Crystals that contain oxygen and their volume per atom and band gap

We ran RPBE calculations in the unnamed plane-wave code for 6 crystals that contain oxygen. The table shows the resulting volume per atom and band gap.

<table>
<tr><th>crystal</th><th>volume per atom (Å³)</th><th>band gap (eV)</th></tr>
<tr><td>SiO2 (rutile)</td><td>8.2</td><td>4.8</td></tr>
<tr><td>MgO (rock salt)</td><td>9.9</td><td>4.3</td></tr>
<tr><td>SrO (rock salt)</td><td>18.2</td><td>3.5</td></tr>
<tr><td>BaZrO3 (cubic perovskite)</td><td>15.5</td><td>3.3</td></tr>
<tr><td>ZnO (wurtzite)</td><td>12.8</td><td>0.8</td></tr>
<tr><td>Ag2O (Pn-3m)</td><td>19.6</td><td>0.0</td></tr>
</table>

As a rule, a larger volume per atom comes with a smaller band gap. There may be exceptions. The trend is not strict. For SrO the volume per atom is 18.2 Å³, for ZnO it is 12.8 Å³. So SrO has the larger volume per atom. But the band gap of SrO (3.5 eV) is larger than that of ZnO (0.8 eV). The volume per atom spans from 8.2 Å³ for SiO2 to 19.6 Å³ for Ag2O. Compared with measurements, RPBE usually gives smaller band gaps.